# The maximum gap near the Fermi level, distance to the site's neighbours and change in volume per atom of point defects in crystals that contain hafnium from calculation

Listed in the table are the maximum gap near the Fermi level, distance to the site's neighbours and change in volume per atom of 8 point defects in crystals that contain hafnium, computed with PBE+D3(BJ) using the VASP 6.6.1 code.

| crystal | crystal structure | defect | max. gap near the Fermi level (eV) | mean distance to neighbours (Å) | change in volume (%) |
|---|---|---|---|---|---|
| Zr2HfSe6 | C2/m | Bi-doped, cell of 36 atoms | 0.209 | 2.8827 | 0.9 |
| Hf2TiS6 | C2/m | I-doped, cell of 27 atoms | 0.596 | 2.8822 | 3.6 |
| ZrHfS4 | P-3m1 | Cl-doped, cell of 36 atoms | 0.535 | 2.6785 | −0.1 |
| ZrHfSe2S2 | P3m1 | Cl-doped, +1% biaxial strain in the (0001) plane, cell of 24 atoms | 0.364 | 2.6747 | 0.4 |
| ZrHf2S6 | P-3m1 | Se-doped, cell of 36 atoms | 0.701 | 2.6627 | 0.6 |
| HfS2 | CdI2 type | P-doped, −1% biaxial strain in the (0001) plane, cell of 27 atoms | 0.458 | 2.5539 | −1.7 |
| HfSeS | P3m1 | Ta-doped, cell of 27 atoms | 0.235 | 2.5421 | −2.0 |
| HfSe2 | CdI2 type | 12.5% N, −0.5% biaxial strain in the (0001) plane | 0.646 | 2.0537 | −2.5 |

A larger change in volume per atom and a larger distance to the site's neighbours tend to go together in these crystals, even if not every crystal fits the pattern. Look at Se-doped ZrHf2S6 and Cl-doped ZrHfS4 to see that the rule is not strict: Se-doped ZrHf2S6 has a larger change in volume per atom (0.6 % against −0.1 %), but a smaller distance to the site's neighbours (2.6627 Å against 2.6785 Å). The distance to the site's neighbours is largest for Bi-doped Zr2HfSe6 (2.8827 Å) and smallest for HfSe2 with 12.5% N (2.0537 Å).